### Formation energy, minimum direct gap and mean nearest-neighbour distance for a set of crystals that contain carbon

Using Quantum ESPRESSO 7.5 with vdW-DF3-opt2, the formation energy, minimum direct gap and mean nearest-neighbour distance were calculated for 9 crystals that contain carbon, and the table below gives the values.

| crystal | formation energy (eV/atom) | minimum direct gap (eV) | mean nearest-neighbour distance (Å) |
|---|---|---|---|
| H4C5 (P2_1/c) | −0.0121 | 3.03 | 1.134 |
| HgH6C2 (P2_1/c) | −0.0182 | 4.13 | 1.218 |
| CdH6C2 (P2_1/c) | −0.0062 | 3.77 | 1.220 |
| MgH6C2 (P2_1/c) | −0.1119 | 3.49 | 1.230 |
| C5F4 (P2_1/c) | −0.7602 | 2.92 | 1.356 |
| C5Cl4 (P2_1/c) | −0.0560 | 2.07 | 1.544 |
| C5Br4 (P2_1/c) | 0.1272 | 1.79 | 1.620 |
| TiSiC2 (Pmc2_1) | −0.1840 | 0.77 | 1.914 |
| HfSiC2 (Pmc2_1) | −0.1903 | 0.44 | 1.953 |

The mean nearest-neighbour distance spans from 1.134 Å for H4C5 up to 1.953 Å for HfSiC2. In most cases, a crystal with a larger mean nearest-neighbour distance has a smaller minimum direct gap. Against this trend, CdH6C2 has a larger mean nearest-neighbour distance than H4C5 (1.220 Å and 1.134 Å), but a minimum direct gap that is larger, 3.77 eV as opposed to 3.03 eV. Each step of the series C5F4 1.356 Å, C5Cl4 1.544 Å, C5Br4 1.620 Å, in which one element is exchanged for the next heavier member of its group, brings a rise in mean nearest-neighbour distance.